I ran PBEsol calculations in CP2K 2026.2 for 12 crystals of space group R-3, and the table below gives the band gaps that came out of them. I should add that the structures used here had already been relaxed with r2SCAN. I included the mean atomic mass, though it comes from the formula alone and not from the calculations.

| crystal | band gap (eV) | mean atomic mass (u) |
|---|---|---|
| MnGeO3 | 1.14 | 35.11 |
| NbAl10Mo | 0.00 | 38.22 |
| MnSiO3 | 2.49 | 26.20 |
| LaTaSn2O6 | 2.32 | 65.33 |
| MgAg2C2O6 | 1.23 | 32.73 |
| Sc3AlO6 | 4.04 | 25.78 |
| YScB2S6 | 1.58 | 34.78 |
| CsAsF6 | 5.61 | 40.23 |
| RbAsF6 | 5.48 | 34.30 |
| LuScB2S6 | 1.53 | 43.39 |
| BaMo6S8 | 0.00 | 64.63 |
| SrHfO3 | 4.62 | 62.82 |

Among the crystals that contain sulfur, of which there are 3, the mean band gap comes to 1.04 eV. The other crystals have a mean of 2.99 eV. I looked for a link between the band gap and the mean atomic mass, but within this table there is none that stands out.